For 10 crystals that contain indium, I ran AM05 calculations in VASP 6.6.1 and collected the effective hole mass, effective electron mass and minimum direct gap in the table below. These runs start from structures that had already been relaxed with PBEsol. The mean atomic mass follows from the formula alone and was not computed.

```
crystal              hole mass (mₑ)  electron mass (mₑ)  minimum direct gap (eV)  mean atomic mass (u)
AlInO3 (R3c)                   2.78               0.289                     2.50                 37.96
ScZnInO4 (R3m)                 1.92               0.266                     1.92                 41.31
Sc4InN5 (I4/m)                 0.44               0.558                     1.43                 36.47
Al2InN3 (P6_3mc)               0.74               0.217                     1.33                 35.13
AlGa2In3P6 (C2)                0.20               0.113                     1.26                 58.06
ScAlGa4In2Se12 (P1)            0.80               0.180                     0.86                 76.41
Ga3In2P5 (R3m)                 0.22               0.122                     0.85                 59.37
Ga4InAs2P3 (R3m)               0.14               0.071                     0.82                 63.65
YSc2InN4 (P2/m)                0.40               0.264                     0.69                 43.71
AlInB2P4 (Amm2)                0.27               0.500                     0.33                 35.91
```

AlInB2P4 sits at the low end with a minimum direct gap of 0.33 eV, and AlInO3 at the high end with 2.50 eV. There is a tendency for the effective hole mass to be larger where the minimum direct gap is larger. An exception to this is AlGa2In3P6 compared with YSc2InN4. Its minimum direct gap is larger (1.26 eV against 0.69 eV), and still its effective hole mass (0.20 mₑ) is smaller than that of YSc2InN4 (0.40 mₑ). Split the table into the 4 crystals that contain phosphorus and the others: the mean minimum direct gap is 0.81 eV for the first group and 1.46 eV for the second.